Shear modulus, Debye temperature and density of crystals that contain barium

The table below lists shear modulus, Debye temperature and density for 9 crystals that contain barium. All values were calculated with r2SCAN+rVV10 in the unnamed plane-wave code.

```
crystal    structure  shear modulus (GPa)  elastic Debye temperature (K)  density (g/cm³)
BaMg4Si3      P4/mmm                   48                            470              2.9
BaSr3Si8         R32                   37                            368              3.7
Ba3SrSi8         R32                   39                            353              4.1
BaO2          I4/mmm                   42                            352              5.7
Ba2LaNbO6       C2/m                   43                            347              6.2
Ba2NbAlO6      Fm-3m                  109                            583              6.5
Ba2ZrGeO6       Amm2                   83                            495              6.5
Ba2TiPbO6       P4mm                   82                            456              7.3
Ba2TiPbO6      Fm-3m                   93                            484              7.4
```

- Ba2TiPbO6 (Fm-3m) comes out with the highest density, 7.4 g/cm³. At the other end is BaMg4Si3, with 2.9 g/cm³.
- Crystals with a higher density mostly have a higher shear modulus as well. It is a tendency, not a strict rule.
- Ba3SrSi8 and BaMg4Si3 go against this. Ba3SrSi8 has the higher density, 4.1 g/cm³ against 2.9 g/cm³. Yet its shear modulus is lower, 39 GPa against 48 GPa.